# Computed ionisation energy, electron affinity and band gap of films with (100) faces that contain sulfur

Here I collect 10 films with (100) faces that contain sulfur and give their ionisation energy, electron affinity and band gap, each calculated with HSE06 using the unnamed code.

```
crystal	crystal structure	film	ionisation energy (eV)	electron affinity (eV)	band gap (eV)
CdAg2SiS4(100)	I-42m	11.0 Å	6.72	4.7	2.009
Cu2GeSe2S(100)	Cmc2_1	17.3 Å	5.47	4.1	1.364
BeAg2SnS4(100)	I-4	5.6 Å	6.14	3.3	2.864
CdHg2Se2S(100)	Cmc2_1	19.2 Å	6.07	4.9	1.187
InAg2BS4(100)	I-4	11.1 Å	5.67	3.4	2.252
Pb7Se2S5(100)	C2/m	8.2 Å	5.08	3.4	1.718
AlCu2BS4(100)	I-4	10.1 Å	6.25	4.5	1.770
Ag2GeTeS2(100)	Imm2	8.3 Å	6.05	4.0	2.011
GaAg2BS4(100)	I-4	13.7 Å	6.32	4.1	2.186
Mg2ZnSe2S(100)	Cmc2_1	18.5 Å	6.69	3.1	3.580
```

A larger band gap usually goes with a smaller electron affinity here. Compare GaAg2BS4(100) with Pb7Se2S5(100). Although GaAg2BS4(100) has the larger band gap, 2.186 eV against 1.718 eV, its electron affinity of 4.1 eV is larger than that of Pb7Se2S5(100), 3.4 eV. The largest band gap in the table belongs to Mg2ZnSe2S(100), at 3.580 eV, and the smallest to CdHg2Se2S(100), at 1.187 eV.